Using UPET with PET-OMAD-S, the elastic constant C12, elastic constant C13 and elastic constant C11 were calculated for 15 crystals that contain selenium, and the results are collected below.

```
crystal       structure  C12 (GPa)  C13 (GPa)  C11 (GPa)
Cd7Se2S5          I-4m2       36.7         51       84.4
Mg2Cd6Se5S3         R3m       46.6         51      114.3
MgCu2SeS2          P3m1       65.2         53       95.1
KAu3Se2           P-3m1       17.9         12       30.6
Zn3Cd2Te3Se2        R3m       34.7         32       76.5
Zn2BeSe3          I-4m2       28.5         53      118.7
MgZnSe2            P3m1       43.6         36       78.5
CsKMgSe2          P-4m2       21.7         18       37.8
Ge3SeS2           P-3m1       37.2         55      116.0
BeHg3SeS3           R3m       45.3         48       68.7
Zn3Cd3HgSe7         R3m       39.5         37       82.9
ZnHgSe2            P3m1       43.5         38       77.6
GaCuSiSe4           I-4       25.1         36       67.0
BaSe3           P-42_1m       34.3         21       57.0
Hg5Se4S           I-4m2       31.7         47       75.7
```

Of all entries, the elastic constant C13 is highest for Ge3SeS2, at 55 GPa, and lowest for KAu3Se2, at 12 GPa. As a rule, though not without exception, the crystals with a higher elastic constant C11 also show a higher elastic constant C13. The tendency does not hold for MgZnSe2 compared with BeHg3SeS3. Although the elastic constant C11 of MgZnSe2 is higher, 78.5 GPa as opposed to 68.7 GPa, its elastic constant C13 of 36 GPa is lower than the 48 GPa of BeHg3SeS3.